For 15 crystals that contain aluminium, the formation energy, minimum direct gap, effective electron mass and mean nearest-neighbour distance given here were obtained from r2SCAN calculations carried out with VASP.

```
crystal        structure  formation energy (eV/atom)  minimum direct gap (eV)  electron mass (mₑ)  mean nearest-neighbour distance (Å)
Y3AlO6                R3                     −3.6780                    5.307               0.616                               2.0328
LuYScAlO6             R3                     −3.6393                    5.000               2.111                               2.0180
LaAl2InO6            R32                     −3.0603                    2.557               0.377                               1.9728
AlGaO3              Pnma                     −2.5393                    3.558               0.309                               1.8302
Al4AgAu3O8          Imm2                     −2.1672                    0.986               0.601                               1.9607
YSc3AlN5              Cm                     −1.8950                    1.629               0.299                               2.1715
YSc4Al2N7             Cm                     −1.8423                    1.561               0.405                               2.0936
Y3AlInN5             R3m                     −1.3660                    1.862               0.424                               2.3287
Sc3AlGa3N7            Cm                     −1.1760                    1.742               0.467                               2.0918
Al2Ga3BN6           P3m1                     −0.9261                    3.284               0.275                               1.8249
ZrAlAu      half-Heusler                     −0.6740                    0.737               0.402                               2.7236
AlGa4As5            Imm2                     −0.4907                    1.232               0.069                               2.4530
Al3InSbP3           Pmm2                     −0.4815                    1.253               0.301                               2.4482
AlGaIn3P5            R3m                     −0.4419                    1.202               0.134                               2.4361
AlIn3N4             R-3m                     −0.2248                    1.331               0.139                               2.2371
```

The effective electron mass ranges from 0.069 mₑ for AlGa4As5 up to 2.111 mₑ for LuYScAlO6. In general, a larger effective electron mass goes along with a lower formation energy in this set. Sc3AlGa3N7 and AlGaO3 go against this: Sc3AlGa3N7 has the larger effective electron mass of the two (0.467 mₑ against 0.309 mₑ), yet its formation energy is higher (−1.1760 eV/atom against −2.5393 eV/atom). Although the effective electron mass of YSc3AlN5 (0.299 mₑ) is almost equal to that of Al3InSbP3 (0.301 mₑ), their formation energies differ markedly, at −1.8950 eV/atom and −0.4815 eV/atom. A mean effective electron mass of 0.803 mₑ is found for the 5 crystals that contain oxygen, against 0.291 mₑ for all other entries.